**Table of defect formation energy and density of states near the Fermi level for point defects in crystals that contain zirconium**

This entry gives defect formation energy and density of states near the Fermi level for 8 point defects in crystals that contain zirconium. The values come from PBEsol calculations in VASP 6.6.1.

\begin{tabular}{lrrrr}
\hline
crystal & crystal structure & defect & defect formation energy (eV) & DOS within 0.4 eV of the Fermi level (states/eV per atom) \\
\hline
Zr & fcc & O interstitial, cell of 28 atoms & -5.741 & 1.30 \\
ZrHf5N6 & C2/m & Zr-on-Hf antisite (site 1 of 3), cell of 36 atoms & 0.007 & 0.29 \\
Zr3CN2 & P-3m1 & H interstitial, cell of 25 atoms & 1.127 & 0.28 \\
ScZrCo4 & F-43m & Sc-on-Co antisite, cell of 24 atoms & 1.597 & 1.19 \\
Zr2CN & Pmmm & N interstitial, +3\% biaxial strain in the (100) plane, cell of 33 atoms & 1.783 & 0.27 \\
ZrRuAs & P-62m & Ru-on-Zr antisite, cell of 27 atoms & 2.806 & 0.57 \\
Zr2Hf2CN3 & Imm2 & N vacancy (site 1 of 3), cell of 31 atoms & 3.879 & 0.30 \\
Zr6P2O & C2/m & P vacancy, cell of 26 atoms & 4.862 & 0.74 \\
\hline
\end{tabular}

The P vacancy in Zr6P2O has the highest defect formation energy in the table, 4.862 eV. The O interstitial in Zr has the lowest defect formation energy, −5.741 eV. Density of states near the Fermi level says little about defect formation energy in this set. No clear pattern shows.

Defect energies are for neutral defects, with atoms exchanged with the pure elements.